We calculated the substitution energy and change in volume per atom of 13 point defects in crystals that contain selenium with rVV10, using the unnamed code. The results are listed below.

```
crystal       crystal structure                      defect  substitution energy (eV)  change in volume (%)
SnSe2                 CdI2 type  Si-doped, cell of 27 atoms                       1.4                  -2.9
InSe                        R3m  Ni-doped, cell of 28 atoms                       1.7                  -2.1
W3MoTe4Se4                   Pm  Cl-doped, cell of 24 atoms                      -0.9                  -1.5
PdSe2                      Pa-3   P-doped, cell of 24 atoms                      -0.1                  -1.3
W2Mo2Te5Se2S                 Cm  As-doped, cell of 24 atoms                       0.5                  -1.2
TaSe2                     P-6m2  Cl-doped, cell of 36 atoms                      -0.9                  -0.5
Hf2TiTaSe8                 C2/m   P-doped, cell of 36 atoms                       0.8                  -0.2
W4Te3Se5                     Pm  Fe-doped, cell of 24 atoms                       1.4                  -0.2
Sn2TeSeS2                    Cm   P-doped, cell of 24 atoms                       1.2                  -0.1
GaTlSeS                   P-6m2  As-doped, cell of 32 atoms                       1.2                   0.2
WSe2                   P6_3/mmc  Ir-doped, cell of 24 atoms                       2.6                   0.7
Sb2TeSe2                    R3m  Cl-doped, cell of 35 atoms                      -0.6                   1.0
Bi4Se3S3                     Pm  Si-doped, cell of 40 atoms                       1.0                   1.1
```

Knowing the substitution energy of a crystal in this table tells little about its change in volume per atom. Each defect is neutral, and its energy is taken relative to the pure elements, with which atoms are exchanged.